Calculated shear modulus and longitudinal speed of sound are given for 16 crystals of space group Cmmm that contain oxygen. The calculations used MACE-MPA-0 and were run in MACE 0.3.16.

\begin{tabular}{lrr}
\hline
crystal & shear modulus (GPa) & longitudinal speed of sound (km/s) \\
\hline
La3Al2FeO9 & 108 & 7.08 \\
ZnCdO2 & 24 & 4.83 \\
VGeO4 & 74 & 7.58 \\
BiSbO4 & 57 & 5.46 \\
WMo2O9 & 91 & 7.71 \\
LuWO4 & 77 & 5.64 \\
NbMnO4 & 66 & 7.06 \\
VGaO4 & 82 & 7.56 \\
NaSrTa2O6 & 83 & 6.10 \\
GeSnO4 & 103 & 7.18 \\
NbFeO4 & 86 & 7.82 \\
Hf3WO8 & 74 & 5.67 \\
HfTaO4 & 64 & 5.70 \\
RhIrO4 & 73 & 5.93 \\
ScTaO4 & 90 & 6.82 \\
Ba2SrZr2SnO9 & 72 & 6.33 \\
\hline
\end{tabular}

In this table the longitudinal speed of sound is highest for NbFeO4 and lowest for ZnCdO2, with values of 7.82 km/s and 4.83 km/s. A higher longitudinal speed of sound mostly goes with a higher shear modulus in this set. A counterexample is VGeO4 against ScTaO4: its longitudinal speed of sound is higher (7.58 km/s against 6.82 km/s), but its shear modulus of 74 GPa is lower than the 90 GPa of ScTaO4.